# Calculated density of states near the Fermi level and mean nearest-neighbour distance of films with (10-11) faces

The table lists the density of states near the Fermi level and mean nearest-neighbour distance of 10 films with (10-11) faces, as calculated with r2SCAN in VASP.

| crystal | crystal structure | film | DOS within 0.2 eV of the Fermi level (states/eV per atom) | mean nearest-neighbour distance (Å) |
|---|---|---|---|---|
| Ag(10-11) | R-3m | 4.9 Å | 0.294 | 2.8244 |
| AlAg4(10-11) | R-3m | 10.0 Å | 0.285 | 2.7514 |
| CdIr4(10-11) | R-3m | 7.1 Å | 1.194 | 2.6402 |
| GeSb2Te2Se2(10-11) | R-3m | 7.1 Å | 0.364 | 2.6315 |
| Ba2N(10-11) | R-3m | 6.7 Å | 0.475 | 2.5747 |
| Y2C(10-11) | R-3m | 12.2 Å | 0.831 | 2.4181 |
| Ca2N(10-11) | R-3m | 9.1 Å | 0.348 | 2.3563 |
| TiVB4(10-11) | – | 8 Å, Ti at the surface | 0.267 | 1.8785 |
| VB2(10-11) | – | 8 Å, V at the surface | 0.333 | 1.8714 |
| MoB2(10-11) | P6/mmm | 4.1 Å | 0.544 | 1.8417 |

No clear relation between the density of states near the Fermi level and the mean nearest-neighbour distance is seen in this table. Of all entries, Ag(10-11) has the largest mean nearest-neighbour distance, at 2.8244 Å, while MoB2(10-11) has the smallest, at 1.8417 Å.